**Computed values for crystals of space group P4/mmm: volume per atom and density**

The following data cover 10 crystals of space group P4/mmm. Their volume per atom and density were calculated with r2SCAN+D3(BJ), using the unnamed plane-wave code.

```json
[
  {"crystal": "ZrTiN2", "volume per atom (Å³)": 10.8, "density (g/cm³)": 6.4},
  {"crystal": "LaTi2AgO6", "volume per atom (Å³)": 11.6, "density (g/cm³)": 6.3},
  {"crystal": "Ca2LuTaO6", "volume per atom (Å³)": 13.6, "density (g/cm³)": 6.5},
  {"crystal": "ScAuO2", "volume per atom (Å³)": 14.1, "density (g/cm³)": 8.1},
  {"crystal": "Ti2CuRu", "volume per atom (Å³)": 14.1, "density (g/cm³)": 7.7},
  {"crystal": "Ti4Al5Ag", "volume per atom (Å³)": 15.8, "density (g/cm³)": 4.6},
  {"crystal": "Ta2Al5Ag", "volume per atom (Å³)": 16.0, "density (g/cm³)": 7.8},
  {"crystal": "AuPt", "volume per atom (Å³)": 16.1, "density (g/cm³)": 20.3},
  {"crystal": "BaSnSO2", "volume per atom (Å³)": 17.7, "density (g/cm³)": 6.0},
  {"crystal": "SrZrSeO2", "volume per atom (Å³)": 18.8, "density (g/cm³)": 5.1}
]
```

- At 18.8 Å³, the volume per atom of SrZrSeO2 is the largest in the table. The volume per atom of ZrTiN2, at 10.8 Å³, is the smallest.
- There is no evident connection here between volume per atom and density.
- Density is the mean atomic mass divided by the volume per atom. With the mass in u and the volume in Å³, multiplying by 1.6605 gives the density in g/cm³.
- The 4 crystals that contain titanium have a mean volume per atom of 13.1 Å³, against 16.1 Å³ for the rest.
- Ti4Al5Ag and AuPt have nearly the same volume per atom (15.8 Å³ and 16.1 Å³) but clearly different densities (4.6 g/cm³ and 20.3 g/cm³).